For 8 crystals of two elements, the effective hole mass and formation energy come from calculations with PBE+D3(BJ) in SIESTA. The table collects them.

\begin{tabular}{lrr}
\hline
crystal & hole mass (mₑ) & formation energy (eV/atom) \\
\hline
ZnO (wurtzite) & 0.49 & -1.466 \\
Si3N4 (P6\_3/m) & 0.99 & -1.318 \\
MgTe (wurtzite) & 0.47 & -0.791 \\
InS (P6\_3/mmc) & 0.27 & -0.639 \\
Na2Te3 (Cmce) & 0.41 & -0.570 \\
AgCl (rock salt) & 0.70 & -0.568 \\
Se5S (C2) & 0.26 & -0.009 \\
TeSe11 (C2) & 0.19 & 0.016 \\
\hline
\end{tabular}

In general, a larger effective hole mass goes with a lower formation energy. AgCl and MgTe break the tendency. With 0.70 mₑ, AgCl has a larger effective hole mass than MgTe, which has 0.47 mₑ. Yet the formation energy of AgCl, −0.568 eV/atom, is higher than that of MgTe, −0.791 eV/atom. TeSe11 has the highest formation energy in the table, 0.016 eV/atom. ZnO has the lowest, −1.466 eV/atom.